### Table of c-axis product of resistivity and mean free path and c-axis Drude plasma energy: crystals of space group P-3m1

Listed below are 7 crystals of space group P-3m1 together with their c-axis product of resistivity and mean free path and c-axis Drude plasma energy. The values come from PBEsol calculations performed in GPAW 26.7.0. Unlike the other columns, the mean atomic mass is obtained from the formula rather than from the calculations.

| crystal | c-axis product of resistivity and mean free path (×10⁻¹⁶ Ω m²) | mean atomic mass (u) | c-axis Drude plasma energy (eV) |
|---|---|---|---|
| Na2Li | 14.5 | 18 | 5.60 |
| Al3Cu2 | 14.0 | 42 | 5.81 |
| Al3Fe2Ni | 14.5 | 42 | 3.62 |
| ZrHf2C3 | 28.4 | 81 | 3.42 |
| GaAg3 | 10.9 | 98 | 7.80 |
| Ag3Sb | 11.7 | 111 | 7.18 |
| Nb2W | 5.6 | 123 | 8.02 |

Among the crystals listed, ZrHf2C3 has the largest c-axis product of resistivity and mean free path, at 28.4 ×10⁻¹⁶ Ω m², while Nb2W has the smallest, at 5.6 ×10⁻¹⁶ Ω m². There is a general tendency for the c-axis Drude plasma energy to decrease as the c-axis product of resistivity and mean free path increases, with some departures from it.